## Results for point defects in crystals that contain calcium: change in volume per atom and distance to the site's neighbours

For each of 9 point defects in crystals that contain calcium, the table gives the change in volume per atom and distance to the site's neighbours as calculated with PBE in VASP.

| crystal | crystal structure | defect | change in volume (%) | mean distance to neighbours (Å) |
|---|---|---|---|---|
| CaAs2O6 | P-31m | Si-doped, cell of 27 atoms | −1.4 | 1.803 |
| CaMnO3 | Pnma | 4.17% N | 0.4 | 1.825 |
| CaTa2PbO6 | I-42m | 16.7% N | −0.7 | 1.995 |
| Ca2Si3C | R32 | Cl-doped, cell of 24 atoms | 12.3 | 2.626 |
| CaAl2 | cubic Laves | Pb-doped, cell of 24 atoms | 2.5 | 2.998 |
| Ca3Ag3BiP2 | P-6 | Se-doped, cell of 27 atoms | 2.3 | 3.081 |
| BaCaSi4 | P2/m | Y-doped, cell of 24 atoms | −3.8 | 3.086 |
| SrCa2MgPb2 | Pmn2_1 | 25% Ga | −3.5 | 3.120 |
| Ca4Ag2PbBi | R-3m | Au-doped, cell of 32 atoms | −0.2 | 3.517 |

At the top of the distance to the site's neighbours range is Au-doped Ca4Ag2PbBi with 3.517 Å, and at the bottom is Si-doped CaAs2O6 with 1.803 Å. Knowing the distance to the site's neighbours of a crystal in this set says little about its change in volume per atom. I split the table into the 3 crystals that contain oxygen and the others. The mean distance to the site's neighbours is 1.874 Å in the first group and 3.071 Å in the second.